# Crystals of space group C2/m that contain oxygen: formation energy, minimum direct gap, volume per atom and density

Calculations with PBE in CP2K 2026.2 gave the formation energy, minimum direct gap, volume per atom and density of 8 crystals of space group C2/m that contain oxygen. The table below shows the results.

| crystal | formation energy (eV/atom) | minimum direct gap (eV) | volume per atom (Å³) | density (g/cm³) |
|---|---|---|---|---|
| Y2Hf2O7 | -3.5542 | 4.62 | 16.344 | 5.97 |
| BaHf2O5 | -3.4369 | 4.07 | 15.127 | 7.88 |
| SrCa3O4 | -2.8633 | 3.79 | 15.036 | 3.75 |
| LaScO3 | -3.3252 | 3.86 | 14.495 | 5.31 |
| LuGaAg2O4 | -1.6655 | 1.07 | 14.428 | 7.54 |
| LaAlO3 | -2.8552 | 2.39 | 13.982 | 5.08 |
| ScInO3 | -2.4516 | 2.77 | 13.117 | 5.26 |
| ZrHf3O8 | -3.5544 | 3.65 | 12.598 | 8.29 |

Most crystals with a larger volume per atom also show a larger minimum direct gap. LuGaAg2O4 goes against this tendency when set beside ZrHf3O8. Its volume per atom is larger (14.428 Å³ against 12.598 Å³). Its minimum direct gap is smaller (1.07 eV against 3.65 eV). Averaged over the 3 crystals that contain hafnium, the minimum direct gap is 4.11 eV. Averaged over the others, it is 2.78 eV.